### Density, volume per atom and formation energy of crystals that contain chlorine from calculation

The table below lists the density, volume per atom and formation energy of 8 crystals that contain chlorine, calculated at the SevenNet-0 level with SevenNet 0.13.0.

```
crystal               density (g/cm³)  volume per atom (Å³)  formation energy (eV/atom)
Zn2PCl (P-4m2)                  3.293                24.856                       −0.27
CsClO4 (F-43m)                  2.997                21.454                       −0.69
Ca2NCl (P-3m1)                  2.723                19.762                       −1.58
LaLuPCl (R3m)                   6.503                24.277                       −1.69
CsRbLiInCl6 (R3m)               3.177                28.897                       −1.72
Cs6Cl4O (R-3c)                  3.511                41.066                       −1.76
CsRb3Br2Cl2 (I4/mmm)            3.061                42.050                       −1.94
Cs2LiLaCl6 (Fm-3m)              3.248                31.924                       −2.23
```

Of all entries, CsRb3Br2Cl2 shows the largest volume per atom, 42.050 Å³, and Ca2NCl the smallest, 19.762 Å³. The volume per atom tends to decrease as the formation energy increases, so that crystals whose formation energy is higher mostly show a smaller volume per atom.

For Zn2PCl and Ca2NCl the tendency does not hold. With −0.27 eV/atom, the formation energy of Zn2PCl is higher than the −1.58 eV/atom of Ca2NCl, yet its volume per atom, 24.856 Å³, is larger than 19.762 Å³. A mean volume per atom of 33.078 Å³ is found for the 5 crystals that contain caesium, against 22.965 Å³ for the remaining crystals.